# Crystals of space group P4_2/mnm that contain oxygen: Young's modulus, Poisson's ratio and lattice parameter a

The table below lists the Young's modulus, Poisson's ratio and lattice parameter a of 7 crystals of space group P4_2/mnm that contain oxygen. All values were calculated with rigid-ion Morse in LAMMPS 22 Jul 2025.

\begin{tabular}{lrrr}
\hline
crystal & Young's modulus (GPa) & Poisson's ratio & a (Å) \\
\hline
ZnO & 81.5 & 0.401 & 5.4603 \\
SnO2 & 296.2 & 0.269 & 4.7603 \\
ZrO2 & 302.2 & 0.309 & 4.8626 \\
Ti2Sn3O10 & 310.1 & 0.264 & 4.6856 \\
TiO2 & 331.0 & 0.257 & 4.5718 \\
SiO2 & 373.0 & 0.291 & 4.2744 \\
GeO2 & 412.4 & 0.256 & 4.4263 \\
\hline
\end{tabular}

The lattice parameter a spans a range from 4.2744 Å for SiO2 up to 5.4603 Å for ZnO. These are the smallest and largest values in the table. As a rule, crystals with a larger lattice parameter a have a lower Young's modulus, though the rule does not hold in every case. ZrO2 does not follow this pattern. Its lattice parameter a of 4.8626 Å is larger than the 4.7603 Å of SnO2, yet its Young's modulus, 302.2 GPa, is higher than that of SnO2 (296.2 GPa). Consider the series SiO2 4.2744 Å, GeO2 4.4263 Å, SnO2 4.7603 Å. Only one element changes here, each time to the next one down the same group, and the lattice parameter a goes up at each step.